This brief covers 8 crystals of three elements. The Debye temperature and maximum zone-centre phonon frequency without LO shift in the table come from my PBEsol calculations in the unnamed code.

```
crystal   structure  elastic Debye temperature (K)  max. phonon at Γ, no LO shift (cm⁻¹)
Ta2SiGe        Pmmm                         341.47                                 360.1
MgSb2O6        C2/m                         422.92                                 775.1
ZrTiGe        P-62m                         451.35                                 309.5
Ru3OsAs8       C2/m                         465.45                                 310.2
B6Sb5P         P31m                         522.29                                 694.7
Ta2WN3         Amm2                         564.71                                 599.4
Ti2GaC         R-3m                         592.28                                 662.0
NbMoN2         Imm2                         756.31                                 581.4
```

There is no evident trend connecting the maximum zone-centre phonon frequency without LO shift with the Debye temperature in these data. The maximum zone-centre phonon frequency without LO shift is highest for MgSb2O6 and lowest for ZrTiGe, at 775.1 cm⁻¹ and 309.5 cm⁻¹ respectively.